Computed formation energy, volume per atom and density of crystals that contain nitrogen

We calculated formation energy, volume per atom and density for 7 crystals that contain nitrogen with r2SCAN+rVV10 in the unnamed code, and the results are collected in the table below.

```
crystal  structure  formation energy (eV/atom)  volume per atom (Å³)  density (g/cm³)
Si2N2O      Cmc2_1                     -1.8733                11.777             2.83
BN        P6_3/mmc                     -1.4091                 8.912             2.31
Si3N4       P6_3/m                     -1.3425                10.365             3.21
MgCN2     P6_3/mmc                     -0.8087                10.750             2.48
Ga3AsN2     Cmc2_1                     -0.4428                14.258             6.06
Ge3N4       P6_3/m                     -0.2256                12.264             5.30
Sn3N4       P6_3/m                      0.1458                16.510             5.92
```

Of all the crystals listed, Sn3N4 has the highest formation energy (0.1458 eV/atom) and Si2N2O the lowest (-1.8733 eV/atom). Sorting by volume per atom mostly sorts by formation energy as well: crystals with a larger volume per atom generally show a higher formation energy. The trend breaks for Si2N2O and Si3N4. With 11.777 Å³ against 10.365 Å³, the volume per atom of Si2N2O is larger, while its formation energy of -1.8733 eV/atom is lower than the -1.3425 eV/atom of Si3N4.